## Results for point defects in crystals that contain silicon: defect formation energy and outward shift of the neighbours

Below are the defect formation energy and outward shift of the neighbours of 12 point defects in crystals that contain silicon, all calculated with PET-MAD-S 1.6 using UPET 0.3.1.

| crystal | crystal structure | defect | defect formation energy (eV) | mean outward shift of neighbours (Å) |
|---|---|---|---|---|
| Si2Ge | P-3m1 | Ge vacancy, +1% biaxial strain in the (0001) plane, cell of 23 atoms | 3.78 | -0.159 |
| SnGeSiC | R3m | Sn-on-Ge antisite, −2% biaxial strain in the (0001) plane, cell of 28 atoms | 1.14 | 0.116 |
| SiS2 | I-42d | S vacancy, cell of 23 atoms | 1.33 | -0.341 |
| TaSiC2 | P6_3mc | Si-on-C antisite (next to 3 Si and 1 Ta), cell of 32 atoms | 2.69 | 0.276 |
| WSiGe | Cmcm | W vacancy, cell of 35 atoms | 2.55 | -0.032 |
| WSiC2 | R3m | C-on-W antisite, cell of 28 atoms | 2.92 | -0.210 |
| Si9Ge | Cm | Si vacancy (site 2 of 9), cell of 29 atoms | 4.08 | -0.213 |
| Si3GeSn2C4 | P3m1 | Ge-on-C antisite (next to 1 Si), cell of 40 atoms | 3.32 | 0.390 |
| Si7Sn | Pm | Sn vacancy, −1% biaxial strain in the (001) plane, cell of 31 atoms | 2.59 | -0.366 |
| SiC | R3m | Si vacancy (site 1 of 5), cell of 39 atoms | 6.79 | 0.241 |
| SiGe | Imm2 | Ge vacancy (next to 2 Ge and 2 Si), cell of 29 atoms | 3.51 | -0.322 |
| Si7Ge3 | Cm | Si vacancy (site 3 of 7), cell of 29 atoms | 3.79 | -0.245 |

In this set, the Ge-on-C antisite in Si3GeSn2C4 has the largest outward shift of the neighbours and the Sn vacancy in Si7Sn the smallest outward shift of the neighbours, with values of 0.390 Å and -0.366 Å. There is no clear trend linking the outward shift of the neighbours to the defect formation energy in these results. Averaged over the 5 crystals that contain carbon, the outward shift of the neighbours is 0.163 Å. For the rest it is -0.240 Å. Defect energies are for atoms exchanged with the pure elements, and the defects are neutral.